Here are 7 crystals of four elements with their formation energy and volume per atom. Every value comes from an LDA calculation in SIESTA 5.4.2. One limit of these calculations is that they do not show whether the crystals can be made. Some of them are purely on paper.

| crystal | formation energy (eV/atom) | volume per atom (Å³) |
|---|---|---|
| Mg4SiGeO8 (P3m1) | −2.884 | 10.5 |
| ZrHfCd2O6 (R3) | −2.976 | 12.4 |
| Al3GaPb2O8 (P1) | −2.541 | 13.8 |
| ScTaGa2As2 (F222) | −0.464 | 16.3 |
| In2Ag7Au5Sn2 (I-42m) | −0.082 | 17.6 |
| Ga2In2As3P (Pm) | −0.266 | 24.3 |
| Cs2MgAsI (Ima2) | −1.060 | 39.6 |

Looking at volume per atom, the range runs from 10.5 Å³ for Mg4SiGeO8 up to 39.6 Å³ for Cs2MgAsI. Crystals with a higher formation energy tend to have a larger volume per atom as well, though not in every case. The trend fails for In2Ag7Au5Sn2 and Cs2MgAsI. In2Ag7Au5Sn2 leads in formation energy, −0.082 eV/atom to −1.060 eV/atom, and yet its volume per atom of 17.6 Å³ is smaller than the 39.6 Å³ of Cs2MgAsI.